I ran 12 crystals that contain selenium through GPAW 26.7.0 at the HSE06@PBE level. The table gives their band gaps. The structures were relaxed first, with PBE. These calculations used them as they were. The mean atomic mass column comes straight from the formula, not from the calculations.

```
crystal           structure  band gap (eV)  mean atomic mass (u)
MgCd3Se4               Amm2            1.7                  84.7
Na2LiGa3Se3S3          P31m            1.7                  49.6
SnSeS            I2_12_12_1            2.4                  76.6
AlAgTeSe                 Cc            1.9                  85.4
PbPSe3               P2_1/c            2.4                  95.0
K2Se           antifluorite            2.9                  52.4
Ge6TeSe3S2               Cm            0.3                  72.0
RbAuSe                 Cmcm            2.6                 120.5
Zn3HgSe4               P3m1            1.0                  89.1
Na2Li2TeSe3            P3m1            0.8                  53.0
Ge2Se3S                  P1            2.6                  69.0
NaNbSe2            P6_3/mmc            0.8                  68.5
```

Sorting by band gap doesn't put the mean atomic masses in any clear order.